### Calculated values of Young's modulus and volume per atom for crystals of two elements

The table below lists the Young's modulus and volume per atom of 16 crystals of two elements. All values were calculated with PBEsol+D3 in SIESTA.

| crystal | structure | Young's modulus (GPa) | volume per atom (Å³) |
|---|---|---|---|
| Si3N4 | I-43d | 366.27 | 9.6 |
| AlN | wurtzite | 296.86 | 10.4 |
| ZnO | rock salt | 232.69 | 9.4 |
| ZnO | wurtzite | 117.36 | 11.7 |
| AlP | zinc blende | 115.47 | 20.5 |
| GaAs | zinc blende | 106.75 | 22.7 |
| ZnO | P4_2/mnm | 79.82 | 12.1 |
| Li2S | Pnma | 76.31 | 13.7 |
| InAs | zinc blende | 66.68 | 28.0 |
| MgTe | NiAs type | 63.17 | 25.8 |
| InSb | zinc blende | 53.55 | 34.5 |
| CdO | zinc blende | 45.29 | 16.2 |
| InTe | P6_3/mmc | 40.20 | 34.8 |
| InSe | P6_3/mmc | 39.93 | 29.0 |
| MgI2 | CdI2 type | 32.37 | 33.2 |
| KH | rock salt | 26.05 | 21.6 |

Among these crystals, Si3N4 reaches the highest Young's modulus. The crystal with the lowest Young's modulus is KH. The volume per atom and the Young's modulus broadly run in opposite directions. One exception is InSb. Its volume per atom of 34.5 Å³ exceeds the 21.6 Å³ of KH, but its Young's modulus (53.55 GPa) is higher than that of KH (26.05 GPa).